# Minimum direct gap, ionisation energy and electron affinity calculated for films with (100) faces

I calculated the minimum direct gap, ionisation energy and electron affinity of 17 films with (100) faces with PBE, using SIESTA, and collected the results in the following table. The atomic positions and cell shapes came from an earlier relaxation with r2SCAN.

| crystal | crystal structure | film | minimum direct gap (eV) | ionisation energy (eV) | electron affinity (eV) |
|---|---|---|---|---|---|
| KHF2(100) | I4/mcm | 5.5 Å | 7.5 | 8.257 | 0.79 |
| Sr4CoCuN4(100) | C2/m | 6.2 Å | 0.2 | 1.357 | 1.20 |
| BaZrO3(100) | I4/mcm | 11.9 Å | 3.5 | 5.621 | 2.12 |
| Cs2S3(100) | Cmc2_1 | 15.1 Å | 1.5 | 3.831 | 2.33 |
| Zn5TeSe2S2(100) | Imm2 | 4.0 Å | 2.3 | 5.072 | 2.74 |
| LaScAl2O6(100) | Imm2 | 8.0 Å | 3.1 | 6.070 | 3.01 |
| YSc4N5(100) | C2/m | 18.8 Å | 0.3 | 3.446 | 3.16 |
| In3AsP2(100) | Imm2 | 8.4 Å | 1.3 | 4.997 | 3.69 |
| BaTeS2(100) | P-42_1m | 10.8 Å | 1.1 | 5.052 | 4.02 |
| ZnHg2TeS2(100) | Imm2 | 8.6 Å | 1.5 | 5.567 | 4.07 |
| ScIn2N3(100) | Cmc2_1 | 5.3 Å | 1.1 | 4.974 | 4.13 |
| HfTiO4(100) | Pmma | 7.8 Å | 2.8 | 6.554 | 4.18 |
| LaTaSiGeO8(100) | I-4m2 | 3.5 Å | 1.8 | 6.478 | 4.66 |
| CuSbS2(100) | Pnma | 6.0 Å | 0.3 | 5.021 | 4.75 |
| Rb2SiI5Br(100) | I4mm | 15.8 Å | 0.4 | 5.385 | 4.96 |
| MgSb2O6(100) | P4_2/mnm | 4.7 Å | 1.9 | 7.945 | 6.09 |
| ZrGeO4(100) | Cmmm | 13.1 Å | 1.0 | 7.552 | 6.55 |

The minimum direct gap ranged from 0.2 eV for Sr4CoCuN4(100) to 7.5 eV for KHF2(100). Crystals with a larger minimum direct gap tended to have a higher ionisation energy as well. An exception to this was Zn5TeSe2S2(100): its minimum direct gap (2.3 eV) was larger than that of ZrGeO4(100) (1.0 eV), but its ionisation energy (5.072 eV) was lower than that of ZrGeO4(100) (7.552 eV). The mean minimum direct gap was 0.5 eV for the 3 crystals that contain nitrogen and 2.1 eV for the remaining ones.